We calculated the band gap and effective hole mass of 8 crystals of space group P1 with SCAN, using VASP 6.6.1. The values are collected below. The crystal structures were relaxed beforehand with PBEsol. The mean atomic mass is not a calculated result. It follows from the formula.

| crystal | band gap (eV) | hole mass (mₑ) | mean atomic mass (u) |
|---|---|---|---|
| HfSiCO6 | 5.26 | 2.70 | 34.95 |
| La3Y3TaNbO14 | 3.58 | 1.93 | 53.70 |
| Zn6AlGa2BN8 | 1.01 | 1.08 | 37.87 |
| Sc2Al2GaInN6 | 2.48 | 0.65 | 34.37 |
| YSc2AlN4 | 0.81 | 0.60 | 32.73 |
| Zn4SiGe2SnN8 | 2.02 | 0.57 | 41.60 |
| Si10Ge5Sn | 0.67 | 0.17 | 47.67 |
| Si5GeSn2 | 0.33 | 0.15 | 56.31 |

At the two ends of the effective hole mass range are HfSiCO6, with 2.70 mₑ, and Si5GeSn2, with 0.15 mₑ. The band gap and the effective hole mass tend to rise together: where the band gap is larger, the effective hole mass is usually larger. Compare Sc2Al2GaInN6 and Zn6AlGa2BN8: the band gap of Sc2Al2GaInN6 is larger (2.48 eV against 1.01 eV), while its effective hole mass of 0.65 mₑ is smaller than the 1.08 mₑ of Zn6AlGa2BN8. Crystals that contain germanium (3 of them) average 0.30 mₑ in effective hole mass, compared with 1.39 mₑ for the remaining entries.